This table holds 11 zirconium-doped crystals that contain nitrogen. The distance to the site's neighbours, change in volume per atom and substitution energy shown for each were calculated with r2SCAN in the unnamed code.

```
crystal     crystal structure                                                               defect  mean distance to neighbours (Å)  change in volume (%)  substitution energy (eV)
Ti2N                 I4_1/amd                                           Zr-doped, cell of 30 atoms                            2.192                  1.58                     0.434
HfTi3C2N2                  Pm                                           Zr-doped, cell of 32 atoms                            2.219                  1.98                     0.394
Ti2InN               P6_3/mmc                                           Zr-doped, cell of 32 atoms                            2.219                  1.52                     0.257
HfMoCN                   P3m1                                           Zr-doped, cell of 36 atoms                            2.333                  0.20                     0.042
Hf2CN                   P-3m1                                           Zr-doped, cell of 36 atoms                            2.316                  0.22                     0.028
Hf3Ti3C2N4                 Cm                                           Zr-doped, cell of 36 atoms                            2.256                  1.31                    −0.014
YN                  rock salt                                           Zr-doped, cell of 54 atoms                            2.324                 −0.95                    −0.358
NbWCN                    Pmm2  Zr-doped, −4.5% biaxial strain in the (010) plane, cell of 32 atoms                            2.221                  1.12                    −0.595
MoN                    P6_3mc                                           Zr-doped, cell of 32 atoms                            2.237                  1.30                    −1.871
InAlN2                  I-42d                                           Zr-doped, cell of 32 atoms                            2.094                  0.92                    −1.944
WN                    WC type                                           Zr-doped, cell of 36 atoms                            2.242                  0.94                    −3.738
```

The largest distance to the site's neighbours in the table belongs to Zr-doped HfMoCN (2.333 Å), the smallest to Zr-doped InAlN2 (2.094 Å). I see a tendency for change in volume per atom and distance to the site's neighbours to move in opposite directions, with some exceptions. Among the exceptions I count Zr-doped Hf3Ti3C2N4 and Zr-doped InAlN2. Here the crystal with the larger change in volume per atom, Zr-doped Hf3Ti3C2N4 (1.31 % against 0.92 %), has the larger distance to the site's neighbours (2.256 Å against 2.094 Å).